## Calculated ionisation energy, electron affinity and band gap in films that contain rubidium

This table covers 12 films that contain rubidium. For each crystal it gives ionisation energy, electron affinity and band gap, as calculated with HSE06 in VASP 6.6.1. The structures used here come from an earlier relaxation with PBE.

| crystal | crystal structure | film | ionisation energy (eV) | electron affinity (eV) | band gap (eV) |
|---|---|---|---|---|---|
| RbAlF4(100) | P4/mbm | 10.4 Å | 9.1 | 1.1 | 7.95 |
| Rb2SnF6(11-20) | P-3m1 | 9.3 Å | 9.9 | 2.8 | 7.09 |
| RbBH4(001) | F-43m | 17.4 Å | 7.5 | 0.8 | 6.74 |
| RbNaTiF6(110) | F-43m | 9.0 Å | 10.0 | 3.6 | 6.33 |
| Rb2KF3(001) | – | 8 Å, Rb at the surface | 6.9 | 0.8 | 6.07 |
| CsRbI2(11-20) | – | 11 Å, Rb at the surface | 5.9 | 1.6 | 4.36 |
| Cs2RbTlI4(11-20) | – | 11 Å, Tl at the surface | 6.0 | 1.6 | 4.34 |
| CsRbICl(11-20) | R3m | 7.7 Å | 5.8 | 1.5 | 4.27 |
| Rb2TiCl6(111) | Fm-3m | 17.7 Å | 7.7 | 4.1 | 3.55 |
| Rb2SnBr6(111) | Fm-3m | 19.1 Å | 7.3 | 4.8 | 2.47 |
| Rb2PdC2(11-20) | P-3m1 | 10.9 Å | 2.9 | 1.2 | 1.71 |
| RbKAu2(110) | Heusler | 5.8 Å | 3.6 | 2.2 | 1.33 |

At 10.0 eV, RbNaTiF6(110) has the highest ionisation energy in the table. At the other end stands Rb2PdC2(11-20), with 2.9 eV. Crystals with a higher ionisation energy mostly have a larger band gap as well. The rule has exceptions. The tendency fails for Rb2TiCl6(111) and Rb2KF3(001). The ionisation energy is 7.7 eV for Rb2TiCl6(111) and 6.9 eV for Rb2KF3(001). The band gap is 3.55 eV for Rb2TiCl6(111) and 6.07 eV for Rb2KF3(001), so that of Rb2TiCl6(111) is smaller. Another departure from the tendency involves Rb2SnBr6(111) and CsRbI2(11-20). Of the two, Rb2SnBr6(111) has the higher ionisation energy (7.3 eV versus 5.9 eV). Its band gap is smaller, however, with 2.47 eV versus 4.36 eV for CsRbI2(11-20).